Formation energy, effective electron mass and effective hole mass in crystals that contain zinc

The following table contains the formation energy, effective electron mass and effective hole mass of 10 crystals that contain zinc. None of the values are measured. They were obtained from calculations with PBE in VASP.

```
crystal       structure  formation energy (eV/atom)  electron mass (mₑ)  hole mass (mₑ)
Zn3Be2Te3SeS         Pm                     -0.4986                0.15           0.277
Zn4CdTe4S          Imm2                     -0.5036                0.08           0.186
ZnCd2Te2Se         P3m1                     -0.5066                0.05           0.142
Zn7Te5Se2           R3m                     -0.5123                0.08           0.205
Zn5PbSe3S3         P3m1                     -0.6436                0.87           0.470
Mg2Zn2Te3Se         R3m                     -0.7485                0.12           0.277
MgZn4SeS4           R3m                     -0.8700                0.17           0.595
ZnBeS2            I-42d                     -0.9171                0.40           0.459
MgZn3O4            Amm2                     -1.7250                0.22           0.616
Mg3ZnO4            R-3m                     -2.3714                0.33           1.117
```

Crystals with a higher formation energy tend to have a smaller effective hole mass, although the relation is not strict. Not every pair follows this rule. With -0.4986 eV/atom against -0.5066 eV/atom, Zn3Be2Te3SeS has a higher formation energy than ZnCd2Te2Se, but its effective hole mass is larger: 0.277 mₑ compared with 0.142 mₑ. The formation energy ranges from -2.3714 eV/atom for Mg3ZnO4 to -0.4986 eV/atom for Zn3Be2Te3SeS.